## Calculated net spin moment per atom and band gap for films that contain fluorine

Here are 8 films that contain fluorine with their net spin moment per atom and band gap. The values come from r2SCAN calculations run in the unnamed plane-wave code. The crystal structures were relaxed with PBEsol beforehand.

| crystal | crystal structure | film | net moment per atom (μB) | band gap (eV) |
|---|---|---|---|---|
| CrF3(10-10) | R-3c | 7.1 Å | 0.750 | 1.17 |
| Mg3Fe3Cl2F10(100) | – | 10 Å, Cl at the surface | 0.667 | 0.00 |
| Mg3Fe3Br2F10(100) | – | 10 Å, Br at the surface | 0.653 | 0.00 |
| Li4VNiO4F2(100) | – | 9 Å, Ni at the surface | 0.250 | 0.00 |
| BaCuF4(010) | Cmc2_1 | 21.4 Å | 0.167 | 0.00 |
| K2RhF6(10-10) | – | 10 Å, K at the surface | 0.111 | 0.41 |
| CsKRhF6(10-10) | – | 10 Å, Cs at the surface | 0.111 | 0.37 |
| RbKRhF6(10-10) | – | 10 Å, Rb at the surface | 0.111 | 0.39 |

Net spin moment per atom and band gap don't follow each other in any obvious way here. Splitting the table: 3 crystals contain potassium, and their mean net spin moment per atom is 0.111 μB, against 0.497 μB for the remaining ones.